## Elastic constant C44, density of states near the Fermi level and elastic constant C11 of crystals that contain gold

Listed below are elastic constant C44, density of states near the Fermi level and elastic constant C11 of 11 crystals that contain gold. Every value was calculated with LDA using GPAW 26.7.0.

```
crystal                C44 (GPa)  DOS within 0.2 eV of the Fermi level (states/eV per atom)  C11 (GPa)
VAu3 (Cu3Au type)           43.4                                                       0.94        195
Al2AuPd (Heusler)           67.5                                                       0.21        188
CdAu3 (Cu3Au type)          35.9                                                       0.30        185
ZnAu (CsCl type)            59.4                                                       0.23        170
Zn2AgAu (Heusler)           67.4                                                       0.23        156
AlGaAu (half-Heusler)       42.3                                                       0.29        141
CdAu (CsCl type)            55.1                                                       0.24        135
ZnGaAu (half-Heusler)       16.4                                                       0.32        118
Li2AuPd (Heusler)           57.5                                                       0.22        103
LiAuSn2 (P-3m1)             29.4                                                       0.35         73
Li3Au (Fm-3m)               30.4                                                       0.33         44
```

Of the crystals in the table, VAu3 has the highest density of states near the Fermi level, 0.94 states/eV per atom, and Al2AuPd the lowest density of states near the Fermi level, 0.21 states/eV per atom. A tendency is clear: where the elastic constant C44 is higher, the density of states near the Fermi level is mostly lower. Against the trend, the density of states near the Fermi level of VAu3 (0.94 states/eV per atom) is higher than that of ZnGaAu (0.32 states/eV per atom), even though the elastic constant C44 of VAu3 is higher, 43.4 GPa against 16.4 GPa.